Below you will find 8 crystals that contain selenium. Their Young's modulus, formation energy, effective electron mass and density were computed with rVV10 in the unnamed plane-wave code. A calculated crystal is not always one that can be made. Some of the crystals here exist only on paper, and calculations like these cannot settle the question.

```
crystal      structure  Young's modulus (GPa)  formation energy (eV/atom)  electron mass (mₑ)  density (g/cm³)
TeSe11              C2                   36.9                        0.00                0.12            5.017
TeSe5               C2                   36.3                        0.00                0.11            5.127
W2Te3Se          P-3m1                   72.8                       −0.07                0.54            9.096
GeSnSeS             Pm                   41.5                       −0.43                0.31            4.905
Ga4Te2SeS           Cm                   38.5                       −0.47                0.12            4.807
PtSe2O5           C2/c                   44.5                       −0.69                1.64            6.036
Sc2Ge2Se3S2      P-3m1                   61.3                       −1.10                0.30            4.293
ThSe2S              Pm                   37.8                       −1.45                0.40            6.122
```

- If you compare pairs of crystals, the one with the higher Young's modulus mostly also has the larger effective electron mass.
- The tendency does not hold for Sc2Ge2Se3S2 and ThSe2S. The Young's modulus of Sc2Ge2Se3S2 is 61.3 GPa and that of ThSe2S is 37.8 GPa, but the effective electron mass of Sc2Ge2Se3S2 (0.30 mₑ) is smaller than that of ThSe2S (0.40 mₑ).
- Among these crystals, W2Te3Se has the highest Young's modulus (72.8 GPa) and TeSe5 the lowest (36.3 GPa).